Below you will find 9 crystals of the NiAs type that contain tellurium, together with their volume per atom and lattice parameter c. These numbers were calculated using SevenNet and SevenNet-l3i5. Unlike the other columns, the mean atomic mass is simply worked out from the formula of each crystal.

| crystal | volume per atom (Å³) | mean atomic mass (u) | c (Å) |
|---|---|---|---|
| ZrTe | 24.179 | 109.41 | 7.9524 |
| CdTe | 29.115 | 120.00 | 7.1472 |
| MgTe | 26.749 | 75.95 | 6.9195 |
| CrTe | 23.313 | 89.80 | 6.2955 |
| PdTe | 22.107 | 117.01 | 5.7463 |
| PtTe | 22.315 | 161.34 | 5.6742 |
| CoTe | 17.542 | 93.27 | 5.3160 |
| NiTe | 18.487 | 93.15 | 5.2705 |
| FeTe | 18.479 | 91.72 | 5.0532 |

The lattice parameter c ranges from 5.0532 Å for FeTe up to 7.9524 Å for ZrTe. The lattice parameter c and the volume per atom tend to rise together in this table, although not without exception. Compared with CdTe, ZrTe has the larger lattice parameter c (7.9524 Å against 7.1472 Å), yet its volume per atom of 24.179 Å³ is smaller than the 29.115 Å³ of CdTe. The series NiTe 5.2705 Å, PdTe 5.7463 Å, PtTe 5.6742 Å changes just one element, going down a group of the periodic table. The lattice parameter c, however, goes up at some steps and down at others.